This table contains the density and volume per atom of 10 crystals that contain tantalum. All values were obtained from calculations with PBE in VASP 6.6.1.

\begin{tabular}{lrrr}
\hline
crystal & structure & density (g/cm³) & volume per atom (Å³) \\
\hline
Li5TaS5 & C2/m & 3.10 & 18.33 \\
TaNbO5 & Pm & 5.95 & 14.10 \\
TaNbCu2O6 & R3 & 7.30 & 11.30 \\
ZrTaNbN3 & Cm & 10.10 & 11.16 \\
TaNb2N3 & R32 & 10.35 & 10.93 \\
TaNbC2 & Pmm2 & 10.63 & 11.63 \\
ZrTa3C4 & Pmm2 & 11.72 & 12.08 \\
Hf2TaNbC4 & P4/mmm & 11.91 & 11.83 \\
HfTaC2 & C2/m & 13.46 & 11.82 \\
Hf5TaN6 & Amm2 & 13.92 & 11.50 \\
\hline
\end{tabular}

The largest volume per atom in the table belongs to Li5TaS5, at 18.33 Å³, while the smallest is that of TaNb2N3, at 10.93 Å³. The volume per atom does not appear to follow the density in any consistent way across this set of crystals. Density may be expressed as the ratio of the mean atomic mass to the volume per atom. When these quantities are given in u and Å³ respectively, the factor 1.6605 converts the result to g/cm³.